Films with (001) faces: computed maximum atomic spin moment and work function

For 6 films with (001) faces, the maximum atomic spin moment and work function given here come from r2SCAN calculations run in VASP 6.6.1. The geometries were relaxed with PBE prior to these calculations.

| crystal | crystal structure | film | max. spin moment of an atom (μB) | work function (eV) |
|---|---|---|---|---|
| Cs2Mo(001) | Pnma | 18.9 Å | 4.0 | 1.89 |
| Fe2Ni2Pt(001) | – | 13 Å, Pt at the surface | 3.1 | 4.84 |
| MnNi2Mo(001) | – | 11 Å, Mn at the surface | 4.1 | 3.88 |
| V4GaS8(001) | F-43m | 9.7 Å | 1.6 | 5.07 |
| Fe(001) | bcc | 8.5 Å | 3.2 | 3.75 |
| Co3Cu2(001) | Immm | 12.6 Å | 1.9 | 4.50 |

Among these crystals, the largest work function belongs to V4GaS8(001) and the smallest work function to Cs2Mo(001). A larger maximum atomic spin moment generally goes with a smaller work function across these crystals. Compare Fe2Ni2Pt(001) with Co3Cu2(001): the maximum atomic spin moment is 3.1 μB against 1.9 μB, while the work function is 4.84 eV against 4.50 eV, so the work function of Fe2Ni2Pt(001) is larger despite its larger maximum atomic spin moment.